Calculated volume per atom and formation energy of crystals of space group P6_3/mmc

Listed here are the volume per atom and formation energy of 12 crystals of space group P6_3/mmc, as obtained from PBEsol calculations run in GPAW. One column, the mean atomic mass, comes from the formula rather than from the calculations.

```
crystal  mean atomic mass (u)  volume per atom (Å³)  formation energy (eV/atom)
BaTl2                   182.0                32.937                       -0.46
MgNb2                    70.0                17.814                        0.37
TaAl2C2                  51.8                12.224                       -0.20
AlMo3C2                  56.5                12.216                       -0.11
Ca2Ge                    50.9                25.744                       -0.59
Zr2SnC                   78.3                17.510                       -0.91
ZnAl3                    36.6                15.988                        0.07
LaAl3                    55.0                21.723                       -0.45
Ti3Al                    42.6                16.129                       -0.28
NbCo2                    70.3                12.290                       -0.20
CsNbCl3                  66.4                26.394                       -1.49
BaZrS3                   64.9                24.418                       -1.84
```

The volume per atom ranges from 12.216 Å³ for AlMo3C2 to 32.937 Å³ for BaTl2. On the whole, a higher formation energy goes together with a smaller volume per atom in this table.

The tendency does not hold for MgNb2 and TaAl2C2. With 0.37 eV/atom against -0.20 eV/atom, MgNb2 has the higher formation energy, but with 17.814 Å³ against 12.224 Å³, its volume per atom is larger. If we separate the 3 crystals that contain carbon from the rest, their mean volume per atom is 13.983 Å³, against 21.493 Å³ for the rest.